For 9 crystals that contain arsenic, the volume per atom and density were calculated with GFN1-xTB using tblite 0.8.0. The results are tabulated below. The mean atomic mass was added from the formula and did not come from the calculations.

\begin{tabular}{lrrrr}
\hline
crystal & structure & volume per atom (Å³) & mean atomic mass (u) & density (g/cm³) \\
\hline
Ga2InBAs4 & P3m1 & 21.6 & 71 & 5.44 \\
Al4BiAs3 & P3m1 & 25.2 & 68 & 4.46 \\
AlIn3As3P & R3m & 25.4 & 78 & 5.12 \\
AlB6AsN6 & Fmm2 & 11.4 & 18 & 2.60 \\
In6SbAs4P & P3m1 & 28.8 & 95 & 5.49 \\
GaAl3As4 & Cm & 22.2 & 56 & 4.20 \\
Ga2InAs3 & C222 & 24.4 & 80 & 5.43 \\
Al4GaAs4P & I-4 & 22.0 & 51 & 3.84 \\
Al3Ga2InAs4P2 & P1 & 22.7 & 58 & 4.25 \\
\hline
\end{tabular}

The table showed a tendency for the mean atomic mass to be higher in crystals whose density was higher. Ga2InBAs4 and AlIn3As3P were one exception. Although Ga2InBAs4 had the higher density (5.44 g/cm³, against 5.12 g/cm³ for AlIn3As3P), its mean atomic mass of 71 u was lower than the 78 u of AlIn3As3P. AlIn3As3P had heavier atoms than Ga2InBAs4 and was still less dense. This followed entirely from the larger volume per atom, 25.4 Å³ compared with 21.6 Å³, since density is mean atomic mass over volume per atom. The density was highest for In6SbAs4P (5.49 g/cm³) and lowest for AlB6AsN6 (2.60 g/cm³). The mean density was 4.08 g/cm³ among the 6 crystals that contain aluminium and 5.45 g/cm³ among the rest.